# A survey of crystals that contain aluminium by calculated Fermi velocity and density of states near the Fermi level

For 13 crystals that contain aluminium, the Fermi velocity and density of states near the Fermi level listed here were calculated with optB86b-vdW, using VASP. Before these calculations, the structures were relaxed with another method, PBE. As for the mean atomic mass, it follows from the formula and involves no calculation.

```
crystal	structure	mean Fermi velocity (×10⁵ m/s)	DOS within 0.2 eV of the Fermi level (states/eV per atom)	mean atomic mass (u)
TaAl	WC type	5.689	0.51	104.0
TaAlWC	R3m	3.765	0.75	100.9
HfAlWC	R3m	3.919	0.46	100.3
AlRh	CsCl type	5.453	0.29	64.9
AlWN2	P3m1	2.368	0.69	59.7
ZrAl	WC type	3.505	1.14	59.1
ScAlAs2	R-3m	4.677	0.19	55.4
Al2CoRu	P4/mmm	3.821	0.57	53.5
AlNiCu2	P2/m	5.443	0.44	53.2
Al2FeRu	P4/mmm	3.431	0.96	52.7
Sc2AlGa	Cmmm	3.108	0.59	46.7
AlNi	CsCl type	7.029	0.42	42.8
Al2H	R-3m	12.116	0.30	18.3
```

Of the crystals listed, ZrAl has the highest density of states near the Fermi level, 1.14 states/eV per atom, and ScAlAs2 the lowest, 0.19 states/eV per atom. Broadly, the density of states near the Fermi level and the Fermi velocity move in opposite directions, with some exceptions. For TaAl, the density of states near the Fermi level of 0.51 states/eV per atom exceeds the 0.19 states/eV per atom of ScAlAs2, yet its Fermi velocity is higher, 5.689 ×10⁵ m/s against 4.677 ×10⁵ m/s, contrary to the trend.